Using GPAW, the band gap, effective electron mass and formation energy of the 7 crystals that contain sodium collected in this table were computed with PBE. Unlike the other columns, the mean atomic mass comes from the formula alone, not from the calculations.

```
crystal      structure  band gap (eV)  electron mass (mₑ)  formation energy (eV/atom)  mean atomic mass (u)
KNa2SbI6          P4/m            0.3                0.13                       −0.92                    97
Na2MnZnSb2       P-4m2            0.4                0.22                       −0.27                    68
RbNaSe            Cmcm            1.2                0.24                       −0.93                    62
Na2P2Te3S3          Cm            1.0                1.09                       −0.35                    59
NaLiBr2         P4/mmm            2.9                0.31                       −1.42                    47
CsNaGeF6         F-43m            5.5                0.67                       −2.68                    38
Na2LiCu3Cl6       P31m            1.1                0.35                       −1.10                    38
```

- There is a general tendency for the band gap to be smaller where the formation energy is higher.
- This does not hold for Na2MnZnSb2 compared with KNa2SbI6. With a higher formation energy, −0.27 eV/atom versus −0.92 eV/atom, Na2MnZnSb2 nonetheless has a larger band gap, 0.4 eV versus 0.3 eV.
- Among these crystals, CsNaGeF6 has the largest band gap, 5.5 eV, and KNa2SbI6 the smallest band gap, 0.3 eV.